For 11 crystals of two elements I calculated the bulk modulus and volume per atom with SevenNet-l3i5, running the calculations in SevenNet 0.13.0. The table lists the results.

```
crystal   structure  bulk modulus (GPa)  volume per atom (Å³)
Th2Al        I4/mcm               71.89                 28.18
AlP        wurtzite               85.33                 20.86
Ta2Br          C2/m              142.50                 19.59
TaNb           Cmmm              184.70                 18.30
ZrSi           Cmcm              117.28                 17.84
Li3Ag      P6_3/mmc               25.74                 16.99
AuPd3    Cu3Au type              157.44                 16.06
AlMo3         Fm-3m              223.77                 15.50
FePt5         P-3m1              205.40                 14.84
Al4Co15      P4/mmm              158.18                 11.65
TiO2         rutile              216.27                 10.70
```

In this table AlMo3 reaches the highest bulk modulus, 223.77 GPa, while Li3Ag has the lowest bulk modulus, 25.74 GPa. On the whole, a higher bulk modulus goes with a smaller volume per atom in this table.

Compare Ta2Br with Li3Ag. With 142.50 GPa against 25.74 GPa, Ta2Br has a higher bulk modulus, yet its volume per atom of 19.59 Å³ is larger than the 16.99 Å³ of Li3Ag. TaNb and AuPd3 also go against the tendency. TaNb has the higher bulk modulus (184.70 GPa against 157.44 GPa), yet its volume per atom of 18.30 Å³ is larger than that of AuPd3, which is 16.06 Å³.